The table below lists the effective hole mass, density and volume per atom of 18 crystals that contain oxygen, calculated with r2SCAN in the unnamed plane-wave code.

| crystal | hole mass (mₑ) | density (g/cm³) | volume per atom (Å³) |
|---|---|---|---|
| ScBiSeO2 (Cmcm) | 0.500 | 7.1 | 16.96 |
| Ba4SrO5 (I4/m) | 0.998 | 5.8 | 20.46 |
| Li2ScAlO4 (P-3m1) | 1.109 | 2.8 | 11.11 |
| CsO (Immm) | 1.693 | 4.7 | 26.31 |
| SiSn2PbO8 (Cmmm) | 1.700 | 7.3 | 11.31 |
| Lu3ScAl2Ga2O12 (R3) | 2.679 | 7.5 | 10.54 |
| Nb2O5 (Pmmn) | 2.139 | 4.5 | 14.03 |
| Y2O3 (P-3m1) | 0.948 | 5.5 | 13.53 |
| Ba2TiPbO6 (P4/mmm) | 1.324 | 7.3 | 14.25 |
| SnPb3O6 (R-3) | 1.359 | 9.6 | 14.41 |
| BaSr2O3 (Cmcm) | 0.882 | 5.5 | 18.11 |
| BaSrHf2O6 (Cmmm) | 1.556 | 7.9 | 14.22 |
| SrNiO3 (P6_3mc) | 4.048 | 5.4 | 11.97 |
| Cs2Pb2O3 (R-3m) | 0.345 | 6.3 | 27.38 |
| Na2TaAsO6 (R-3) | 2.170 | 6.3 | 10.55 |
| LaAl2AsO6 (R32) | 1.772 | 5.8 | 10.43 |
| LiTi2BiO6 (R3) | 2.145 | 5.9 | 11.45 |
| LuNbO4 (I4_1/a) | 2.060 | 7.7 | 11.88 |

The density ranged from 2.8 g/cm³ for Li2ScAlO4 to 9.6 g/cm³ for SnPb3O6. No clear relation between the density and the volume per atom was found in this table. The densities in this record followed from one relation: mean atomic mass in u, divided by volume per atom in Å³, times 1.6605, gives g/cm³. Of the entries, 4 contain lead. Their mean density was 7.6 g/cm³, against 5.9 g/cm³ for the others. Ba4SrO5 and LiTi2BiO6 had nearly the same density (5.8 g/cm³ and 5.9 g/cm³) but clearly different volume per atom: 20.46 Å³ against 11.45 Å³.